Computed density, volume per atom and minimum direct gap for crystals of space group R-3m that contain nitrogen

This table holds calculated density, volume per atom and minimum direct gap for 7 crystals of space group R-3m that contain nitrogen, obtained with r2SCAN in the unnamed plane-wave code. Unlike the other columns, the mean atomic mass was fixed by the formula alone.

```
crystal   density (g/cm³)  mean atomic mass (u)  volume per atom (Å³)  minimum direct gap (eV)
NbAuN2              9.870                 79.47                 13.37                      0.4
NbAgN2              7.062                 57.20                 13.45                      1.2
Y2GaInN4            6.796                 52.30                 12.78                      2.2
NbCuN2              6.184                 46.12                 12.38                      0.8
Si5PbN8             5.811                 32.83                  9.38                      1.6
YSc4N5              4.681                 33.88                 12.02                      1.2
MgCN2               2.459                 16.08                 10.86                      5.2
```

NbAgN2 had the largest volume per atom, 13.45 Å³, and Si5PbN8 the smallest, 9.38 Å³. On the whole, the volume per atom rose with the mean atomic mass, though not in every case. This did not hold for NbAuN2 and NbAgN2. NbAuN2 had a higher mean atomic mass (79.47 u, against 57.20 u for NbAgN2), and yet its volume per atom was smaller: 13.37 Å³ against 13.45 Å³. The volume per atom varied without a steady direction along NbCuN2 12.38 Å³, NbAgN2 13.45 Å³, NbAuN2 13.37 Å³, where only one element changed down its group. For the crystals that contain niobium, 3 in all, the mean volume per atom came to 13.07 Å³. The others averaged 11.26 Å³.